Outward shift of the neighbours and density of states near the Fermi level of point defects in crystals that contain silicon

16 point defects in crystals that contain silicon listed. Their outward shift of the neighbours and density of states near the Fermi level were calculated with PBE, run in the unnamed plane-wave code.

| crystal | crystal structure | defect | mean outward shift of neighbours (Å) | DOS within 0.4 eV of the Fermi level (states/eV per atom) |
|---|---|---|---|---|
| Co3NiSi8 | I4/mmm | Si-on-Co antisite (site 2 of 2), cell of 24 atoms | 0.13 | 0.272 |
| ScNbSi2 | Pmc2_1 | Si vacancy (next to 4 Nb, 3 Sc and 2 Si), cell of 31 atoms | -0.03 | 0.432 |
| TiSi | Cmmm | Si-on-Ti antisite, cell of 32 atoms | -0.01 | 0.621 |
| Ti3TaSi4 | Pmmm | Ti-on-Si antisite (site 2 of 2), cell of 32 atoms | -0.01 | 0.681 |
| Ti2TaVSi4 | Pmm2 | Si-on-Ti antisite (next to 8 Si and 4 V), cell of 32 atoms | -0.01 | 0.592 |
| Si2Ge5Sn | P3m1 | Ge vacancy (site 4 of 5), cell of 31 atoms | -0.30 | 0.209 |
| Ni4Si3Ge | Pm | Si vacancy (next to 6 Ni and 2 Si), cell of 31 atoms | 0.03 | 0.328 |
| VSi3C4 | P3m1 | Si vacancy (site 2 of 3), cell of 31 atoms | 0.23 | 0.305 |
| CoNiSi4 | R-3m | Co-on-Ni antisite, cell of 48 atoms | -0.03 | 0.221 |
| TiCoPd3Si10 | R3m | Pd-on-Si antisite (site 9 of 10), cell of 45 atoms | 0.06 | 0.389 |
| Ti3MoSi8 | Imm2 | Mo-on-Ti antisite (site 2 of 2), cell of 36 atoms | -0.01 | 0.440 |
| SiGe4SnPb2 | Amm2 | Pb-on-Si antisite, cell of 32 atoms | 0.26 | 0.154 |
| YNbBe2Si2 | P-3m1 | Be-on-Si antisite, cell of 24 atoms | -0.07 | 0.292 |
| Si4GeSn3 | P2 | Si vacancy (site 2 of 3), cell of 31 atoms | -0.31 | 0.242 |
| NiPtIr2Si4 | Pm | Pt vacancy, cell of 31 atoms | -0.07 | 0.247 |
| TaW3Si7Ge | Cm | Si vacancy (site 6 of 7), cell of 35 atoms | 0.00 | 0.314 |

Density of states near the Fermi level shows no clear dependence on outward shift of the neighbours in these rows. 3 crystals contain tin. Their mean outward shift of the neighbours is -0.12 Å. The others average 0.02 Å.